Below are 11 crystals that contain arsenic. Their effective electron mass and band gap come from GLLB-SC calculations carried out in GPAW 26.7.0. A relaxation with PBE+D3(BJ) preceded these calculations and fixed the structures.

```
crystal	electron mass (mₑ)	band gap (eV)
Bi2SbAsS4I4 (Pm)	0.40	2.3
As2Te2ICl (P3m1)	0.24	1.2
Sb7AsS12 (Pm)	0.47	1.9
SbAs7S12 (Pm)	0.38	1.6
As4Se3S3 (Cm)	0.27	1.3
BiAsS2I2 (Pmc2_1)	0.36	2.5
As4P3Br3 (Cm)	0.29	0.9
SiGeAs2Cl2 (C2)	0.88	1.7
GePbAsP (R3m)	0.35	0.8
As2Te2S (R3m)	0.08	0.5
As2S3 (P-1)	0.65	2.7
```

Crystals with a larger band gap mostly have a larger effective electron mass as well. For BiAsS2I2 and SiGeAs2Cl2, the band gap is 2.5 eV and 1.7 eV, and the effective electron mass is 0.36 mₑ and 0.88 mₑ. Here the crystal with the larger band gap has the smaller effective electron mass, against the tendency. Of all entries, SiGeAs2Cl2 has the largest effective electron mass (0.88 mₑ) and As2Te2S has the smallest (0.08 mₑ).

Whether every crystal listed here can actually be made is not settled by these calculations, and some are purely hypothetical.